Below are 15 crystals that contain gold with their formation energy, mean nearest-neighbour distance and density. All values come from r2SCAN calculations run in VASP.

```
crystal       structure  formation energy (eV/atom)  mean nearest-neighbour distance (Å)  density (g/cm³)
Au2HgSnSe3S          Cm                       −0.17                               2.4487             7.53
Ag5Au4           I4/mmm                       −0.07                               2.8971            14.07
ScInAu2S4        P222_1                       −0.79                               2.3687             5.78
In3AuP2Te2        P-4m2                       −0.31                               2.6352             6.07
AgAuSn8            P2/c                        0.09                               2.9002             8.12
InAg7AuSn            Pm                        0.05                               2.8814            10.41
AuPt          CsCl type                        0.12                               2.7755            19.78
Au3Pd              Pmmn                       −0.08                               2.8315            17.13
ScAuSe2            R-3m                       −1.20                               2.4792             6.34
CsLiAu2Cl6        I-4m2                       −1.03                               2.6024             4.26
Al3Au            I4/mmm                       −0.10                               2.8327             7.15
AuSn3        Cu3Au type                        0.18                               3.2512             9.45
In2Au2C3            R3m                        1.29                               2.1112             9.29
In5Ag4Au3            Cm                       −0.09                               2.8023            10.85
AgAuSn2            P3m1                       −0.04                               2.8198             9.76
```

Sorting by density roughly sorts by formation energy too: a higher density mostly goes with a higher formation energy. Au3Pd goes against this tendency. Its density is higher than that of In2Au2C3 (17.13 g/cm³ against 9.29 g/cm³), yet its formation energy is lower (−0.08 eV/atom against 1.29 eV/atom). Likewise, In5Ag4Au3 has a higher density than AgAuSn8 (10.85 g/cm³ against 8.12 g/cm³) but a formation energy that is lower (−0.09 eV/atom against 0.09 eV/atom). AuSn3 and In2Au2C3 are almost equal in density, 9.45 g/cm³ and 9.29 g/cm³, while the formation energy is 0.18 eV/atom for AuSn3 and 1.29 eV/atom for In2Au2C3. Across the table the formation energy ranges from −1.20 eV/atom for ScAuSe2 to 1.29 eV/atom for In2Au2C3.